This table gives calculated values of c-axis Drude plasma energy, c-axis product of resistivity and mean free path and Poisson's ratio for 10 crystals of space group P4/mmm. The calculations were done with PBE in VASP. Bear in mind that the mean atomic mass needs no calculation of this kind, since it comes straight from the formula.

```
crystal  c-axis Drude plasma energy (eV)  c-axis product of resistivity and mean free path (×10⁻¹⁶ Ω m²)  mean atomic mass (u)  Poisson's ratio
TiAl                                4.45                                                            10.5                  37.4            0.244
TiVC2                               5.47                                                             8.2                  30.7            0.206
FeNi                                6.16                                                             8.1                  57.3            0.294
TiTaRu2                             4.70                                                             8.3                 107.7            0.354
AuPd                                5.88                                                            12.7                 151.7            0.381
Al2CuRh                             6.92                                                             7.7                  55.1            0.312
AgAu                                8.13                                                            10.3                 152.4            0.390
AgPd                                6.15                                                            12.6                 107.1            0.359
Al3Co                               6.13                                                             9.2                  35.0            0.377
AgPt                                4.70                                                            17.7                 151.5            0.379
```

As a rule, crystals with a higher mean atomic mass also have a higher Poisson's ratio, though there are exceptions. Compared with Al3Co, FeNi has the higher mean atomic mass (57.3 u against 35.0 u), yet its Poisson's ratio of 0.294 is lower than the 0.377 of Al3Co. The mean Poisson's ratio is 0.268 for the 3 crystals that contain titanium, and 0.356 for those that do not. Of the crystals in the table, AgAu has the highest Poisson's ratio, at 0.390, and TiVC2 has the lowest, at 0.206.